# Outward shift of the neighbours and maximum shift of a host atom in a set of indium vacancies

Below are the outward shift of the neighbours and maximum shift of a host atom of 9 indium vacancies. We calculated them with GFN1-xTB, using tblite.

| crystal | crystal structure | defect | mean outward shift of neighbours (Å) | max. shift of a host atom (Å) |
|---|---|---|---|---|
| AlGa3In2P6 | Cm | In vacancy (site 2 of 2), cell of 23 atoms | -0.09 | 0.160 |
| In4AsP3 | P3m1 | In vacancy (site 4 of 4), cell of 31 atoms | -0.09 | 0.384 |
| GaIn5P6 | P3m1 | In vacancy (site 3 of 5), cell of 35 atoms | -0.10 | 0.137 |
| Ga2InAsP2 | Cm | In vacancy, cell of 35 atoms | -0.16 | 0.195 |
| AlIn2P3 | P3m1 | In vacancy (site 1 of 2), cell of 23 atoms | -0.17 | 0.180 |
| In4SbAsP2 | Amm2 | In vacancy (next to 2 As and 2 P), cell of 31 atoms | -0.21 | 0.706 |
| AlGa2InAs4 | P-4m2 | In vacancy, cell of 63 atoms | -0.41 | 0.424 |
| GaInAsP | C222 | In vacancy, −2.4% biaxial strain in the (110) plane, cell of 31 atoms | -0.51 | 0.691 |
| In2AsP | Pmm2 | In vacancy (site 6 of 6), cell of 23 atoms | -1.04 | 1.074 |

Here maximum shift of a host atom and outward shift of the neighbours mostly move in opposite directions. A larger maximum shift of a host atom usually comes with a smaller outward shift of the neighbours. The In vacancy in In4AsP3 is an exception. Its maximum shift of a host atom is larger than that of the In vacancy in AlIn2P3 (0.384 Å against 0.180 Å). Yet its outward shift of the neighbours is larger: -0.09 Å against -0.17 Å.